### Chlorine-doped crystals: distance to the site's neighbours and change in volume per atom

For each of 8 chlorine-doped crystals, the table gives the distance to the site's neighbours and change in volume per atom as calculated with PET-MAD-S 1.6 in UPET.

| crystal | crystal structure | defect | mean distance to neighbours (Å) | change in volume (%) |
|---|---|---|---|---|
| BaRuO3 | P6_3/mmc | Cl-doped, cell of 30 atoms | 2.44 | 3.789 |
| Ti5WC6 | C2/m | Cl-doped, cell of 36 atoms | 2.44 | 3.346 |
| MoN | P6_3mc | Cl-doped, cell of 32 atoms | 2.40 | 2.864 |
| Pb2SeS | P4/mmm | Cl-doped, cell of 32 atoms | 3.22 | 1.803 |
| HfTaB2 | P4/mmm | Cl-doped, cell of 32 atoms | 2.51 | 1.781 |
| Zn3CdTe2Se2 | Pm | Cl-doped, cell of 32 atoms | 2.73 | 0.891 |
| Cu3AsSe4 | I-42m | Cl-doped, cell of 32 atoms | 2.54 | 0.184 |
| ScS | R-3m | Cl-doped, +3% biaxial strain in the (111) plane, cell of 32 atoms | 2.80 | 0.118 |

Where the change in volume per atom is larger, the distance to the site's neighbours is mostly smaller. Cl-doped Pb2SeS and Cl-doped Cu3AsSe4 run against this: Cl-doped Pb2SeS has the larger change in volume per atom (1.803 % against 0.184 %), yet its distance to the site's neighbours is larger, 3.22 Å against 2.54 Å.

Values of distance to the site's neighbours range from 2.40 Å for Cl-doped MoN to 3.22 Å for Cl-doped Pb2SeS. Cl-doped Pb2SeS (1.803 %) and Cl-doped HfTaB2 (1.781 %) differ little in change in volume per atom. Their distance to the site's neighbours, however, is 3.22 Å and 2.51 Å respectively. The mean distance to the site's neighbours is 2.83 Å over the 3 crystals that contain selenium and 2.52 Å over the remainder.